### Static permittivity, minimum optical phonon frequency and refractive index of crystals of space group Cmc2_1

For 12 crystals of space group Cmc2_1, the static permittivity, minimum optical phonon frequency and refractive index were calculated with PBEsol in VASP and are given in the table.

```
crystal	static relative permittivity	min. optical phonon at Γ (cm⁻¹)	long-wavelength refractive index
Al3PN2	12.4	166	2.62
Li2S3	10.8	63	2.43
Cu2SiS3	10.7	66	3.00
AlGa2N3	9.7	152	2.31
LiSi2N3	8.8	252	2.08
NaSi2N3	8.5	196	2.05
Cs2S3	7.6	31	2.02
Ge2N2O	7.6	137	2.03
Li2PNO2	6.5	195	1.74
B2O3	6.2	274	1.74
Na2GeO3	6.1	131	1.65
Na2SiO3	5.5	136	1.57
```

Where the static permittivity is higher, the refractive index is usually higher too. Al3PN2 does not follow this tendency. Compared with Cu2SiS3, it has the higher static permittivity (12.4 against 10.7), but the lower refractive index (2.62 against 3.00).